### Computed net spin moment per atom, work function and density of states near the Fermi level for films that contain chromium

The table lists the net spin moment per atom, work function and density of states near the Fermi level of 12 films that contain chromium, calculated with PBE in CP2K. Before the property calculations, each structure was relaxed with PBEsol.

<table>
<tr><th>crystal</th><th>crystal structure</th><th>film</th><th>net moment per atom (μB)</th><th>work function (eV)</th><th>DOS within 0.2 eV of the Fermi level (states/eV per atom)</th></tr>
<tr><td>TaCrO4(010)</td><td>Cmmm</td><td>9.8 Å</td><td>0.5</td><td>5.43</td><td>0.135</td></tr>
<tr><td>CrPtSb2(10-10)</td><td>P-3m1</td><td>3.6 Å</td><td>1.1</td><td>4.74</td><td>0.573</td></tr>
<tr><td>Cr3Te4(110)</td><td>C2/m</td><td>11.2 Å</td><td>1.4</td><td>4.65</td><td>0.335</td></tr>
<tr><td>TiCrN2(110)</td><td>P4/mmm</td><td>8.3 Å</td><td>0.7</td><td>3.21</td><td>0.299</td></tr>
<tr><td>Cr2AlAs(100)</td><td>P2_1</td><td>4.7 Å</td><td>0.0</td><td>4.16</td><td>0.621</td></tr>
<tr><td>CrSb(10-10)</td><td>NiAs type</td><td>3.4 Å</td><td>1.6</td><td>4.68</td><td>0.931</td></tr>
<tr><td>CrO2(100)</td><td>–</td><td>9 Å, O at the surface</td><td>0.7</td><td>6.11</td><td>0.365</td></tr>
<tr><td>CrSb2(001)</td><td>Pnnm</td><td>6.3 Å</td><td>1.1</td><td>4.12</td><td>0.543</td></tr>
<tr><td>CrCdTe2(010)</td><td>R3m</td><td>8.9 Å</td><td>1.0</td><td>4.59</td><td>0.265</td></tr>
<tr><td>TiCrSb2(11-20)</td><td>P-3m1</td><td>4.0 Å</td><td>0.8</td><td>4.86</td><td>1.101</td></tr>
<tr><td>Cr3S4(001)</td><td>C2/m</td><td>10.4 Å</td><td>1.1</td><td>4.83</td><td>0.357</td></tr>
<tr><td>Nb2CrFe(110)</td><td>P4/mmm</td><td>8.6 Å</td><td>0.4</td><td>4.35</td><td>0.857</td></tr>
</table>

Of all entries, CrSb(10-10) has the largest net spin moment per atom, at 1.6 μB, and Cr2AlAs(100) the smallest net spin moment per atom, at 0.0 μB. The values of work function scatter without a clear dependence on net spin moment per atom. Averaged over the 4 crystals that contain antimony, the net spin moment per atom is 1.2 μB, against 0.7 μB for the rest.